## Computed degree of spin polarisation near the Fermi level, density of states near the Fermi level and net spin moment per atom of crystals that contain oxygen

This page collects the degree of spin polarisation near the Fermi level, density of states near the Fermi level and net spin moment per atom of 9 crystals that contain oxygen, as calculated with TPSS in VASP 6.6.1. Structures were not relaxed in these runs but taken from a prior relaxation with r2SCAN. The mean atomic mass depends only on the formula, so it is not an outcome of the calculations.

| crystal | structure | degree of spin polarisation (%) | mean atomic mass (u) | DOS within 0.2 eV of the Fermi level (states/eV per atom) | net moment per atom (μB) |
|---|---|---|---|---|---|
| Y3CoO6 | P-62m | 84.50 | 42 | 0.57 | 0.33 |
| TaFePb2O6 | P4/mmm | 51.98 | 75 | 0.25 | 0.43 |
| TiNbO4 | I-4m2 | 73.61 | 34 | 0.52 | 0.11 |
| VPb2O4 | I4/mmm | 91.72 | 76 | 0.27 | 0.14 |
| Fe2O3 | R-3c | 5.31 | 32 | 1.04 | 1.68 |
| TiVO4 | I-4m2 | 97.20 | 27 | 0.52 | 0.17 |
| Sr2VO4 | I4/mmm | 86.48 | 41 | 0.32 | 0.13 |
| Ni2PbO3 | Cmmm | 42.47 | 62 | 0.48 | 0.20 |
| BaSrHfVO6 | F-43m | 99.97 | 55 | 0.34 | 0.10 |

The net spin moment per atom ranges from 0.10 μB for BaSrHfVO6 up to 1.68 μB for Fe2O3. The degree of spin polarisation near the Fermi level and the net spin moment per atom run roughly against each other in this table, in that a higher degree of spin polarisation near the Fermi level usually comes with a smaller net spin moment per atom. One exception is TiVO4 against TiNbO4: TiVO4 has the higher degree of spin polarisation near the Fermi level (97.20 % against 73.61 %), yet its net spin moment per atom is larger, at 0.17 μB compared with 0.11 μB.